## Crystals of the NiAs type: lattice parameter c, minimum optical phonon frequency and Debye temperature

The table below gives the lattice parameter c, minimum optical phonon frequency and Debye temperature of 10 crystals of the NiAs type. All values were obtained from PET-OMAD-S calculations carried out in UPET.

```
crystal  c (Å)  min. optical phonon at Γ (cm⁻¹)  elastic Debye temperature (K)
AuSn     5.551                            48.71                         176.54
InAs     6.827                            73.09                         177.77
CdS      6.369                            61.50                         201.37
RhBi     5.630                           108.17                         225.74
PtSn     5.439                            79.42                         232.27
BaO      6.565                            81.20                         258.69
AlAg     8.828                            48.37                         286.21
NiAs     4.960                           130.85                         323.11
VAs      6.515                           189.31                         499.18
TiO      5.753                           236.14                         868.19
```

Crystals with a higher Debye temperature generally have a higher minimum optical phonon frequency as well. This tendency is not without exceptions. AlAg has a higher Debye temperature than InAs (286.21 K against 177.77 K), yet its minimum optical phonon frequency is lower (48.37 cm⁻¹ against 73.09 cm⁻¹). TiO shows the highest Debye temperature (868.19 K) and AuSn the lowest (176.54 K).